Calculation setup: r2SCAN, code unnamed. The table gives outward shift of the neighbours and maximum shift of a host atom for 9 point defects in crystals that contain lead.

| crystal | crystal structure | defect | mean outward shift of neighbours (Å) | max. shift of a host atom (Å) |
|---|---|---|---|---|
| Pb4TeS3 | Amm2 | Pb-on-Te antisite, cell of 32 atoms | 0.0 | 0.052 |
| Ti3PbO8 | Cmmm | O vacancy (next to 1 Pb and 2 Ti), cell of 23 atoms | 0.0 | 0.856 |
| Sn3PbTe4 | Cmmm | Te-on-Sn antisite (site 1 of 2), cell of 32 atoms | 0.0 | 0.274 |
| Ca3La3Pb2 | R-3m | Ca-on-La antisite, cell of 32 atoms | 0.0 | 0.097 |
| CdPbAs2 | I-42d | As-on-Cd antisite, cell of 32 atoms | −0.1 | 0.151 |
| Pb7Se2S5 | C2/m | Pb vacancy (site 2 of 4), cell of 27 atoms | 0.1 | 0.161 |
| CaHf2PbO6 | Imm2 | Ca-on-Pb antisite, cell of 40 atoms | −0.1 | 0.170 |
| MgSn2Pb2Se5 | Imm2 | Se-on-Pb antisite (site 2 of 2), cell of 30 atoms | 0.1 | 0.482 |
| Sn3PbO8 | Cmmm | Sn vacancy (site 2 of 2), cell of 23 atoms | 0.0 | 0.092 |

I see no consistent connection between outward shift of the neighbours and maximum shift of a host atom in these data. Maximum shift of a host atom ranges from 0.052 Å for the Pb-on-Te antisite in Pb4TeS3 to 0.856 Å for the O vacancy in Ti3PbO8.